## Crystals that contain chlorine: static permittivity and Debye temperature

Calculated static permittivity and Debye temperature for 6 crystals that contain chlorine are given in the table. The calculations used PBE+D3(BJ) as implemented in VASP.

| crystal | structure | static relative permittivity | elastic Debye temperature (K) |
|---|---|---|---|
| BaCl2 | P-62m | 12 | 210 |
| BaCl2 | fluorite | 8 | 192 |
| BaCl2 | Pnma | 10 | 190 |
| CsCl | CsCl type | 8 | 159 |
| KNbCl6 | F-43m | 7 | 151 |
| Au4BrCl3 | Imm2 | 6 | 75 |

Of the crystals listed, BaCl2 (P-62m) has the highest Debye temperature, at 210 K, while Au4BrCl3 has the lowest, at 75 K. There is a general tendency for the Debye temperature to be higher in crystals whose static permittivity is higher, with some departures. This does not hold for BaCl2 (Pnma) and BaCl2 (fluorite). Although the static permittivity of BaCl2 (Pnma) is higher (10 compared with 8), its Debye temperature is lower (190 K compared with 192 K).